### Computed volume per atom and density of selected crystals of space group C2/m

For 10 crystals of space group C2/m, the volume per atom and density were calculated with LDA, using the unnamed plane-wave code, and are summarised in the table. Unlike the other values, the mean atomic mass was not calculated but taken from the formula.

| crystal | volume per atom (Å³) | mean atomic mass (u) | density (g/cm³) |
|---|---|---|---|
| Hf6C5N | 11.84 | 95.4 | 13.4 |
| CrAuO2 | 11.13 | 70.2 | 10.5 |
| Ni3Sn2Sb2 | 17.30 | 93.9 | 9.0 |
| Zn3CuO4 | 9.43 | 40.5 | 7.1 |
| Zr6C5N | 12.36 | 51.8 | 7.0 |
| Mg3Cd4 | 20.07 | 74.7 | 6.2 |
| AlCu | 13.18 | 45.3 | 5.7 |
| ZrSiGe2Se8 | 21.93 | 74.7 | 5.7 |
| Ti6C5N | 9.56 | 30.1 | 5.2 |
| LiCrO2 | 8.06 | 22.7 | 4.7 |

At the ends of the range of the volume per atom stand ZrSiGe2Se8 (21.93 Å³) and LiCrO2 (8.06 Å³). Crystals with a higher mean atomic mass tend to have a larger volume per atom as well, though not without exceptions. The tendency does not hold for Hf6C5N compared with Mg3Cd4. With mean atomic mass values of 95.4 u and 74.7 u, their volumes per atom are 11.84 Å³ and 20.07 Å³, so the volume per atom of Hf6C5N is smaller. No steady trend in the volume per atom is seen when one element is replaced by the next in its group: Ti6C5N 9.56 Å³, Zr6C5N 12.36 Å³, Hf6C5N 11.84 Å³. The densities here are likely slightly too high, since LDA usually gives volumes slightly smaller than measured.